**Computed Poisson's ratio and elastic constant C33 of crystals that contain germanium**

We calculated the Poisson's ratio and elastic constant C33 of 6 crystals that contain germanium with MACE-MPA-0+D3(BJ). The runs were done in MACE. The table below collects the results. Whether every crystal here can be made is not settled by such calculations. Some of them are known only on paper.

```
crystal     structure  Poisson's ratio  C33 (GPa)
ZrHfGe2O8       I-4m2             0.33        427
ScNbGe2O8       I-4m2             0.34        438
GeO2           P3_121             0.25        119
GeBiTe3         P-31m             0.30         44
GeS2         P4_2/nmc             0.27         10
ScNbSiGeO8      I-4m2             0.33        416
```

The elastic constant C33 spans from 10 GPa for GeS2 to 438 GPa for ScNbGe2O8. In most cases, the crystals with a higher Poisson's ratio also have a higher elastic constant C33. GeBiTe3 and GeO2 form an exception. GeBiTe3 leads in Poisson's ratio, with 0.30 against 0.25. Its elastic constant C33 is lower nonetheless, with 44 GPa against 119 GPa.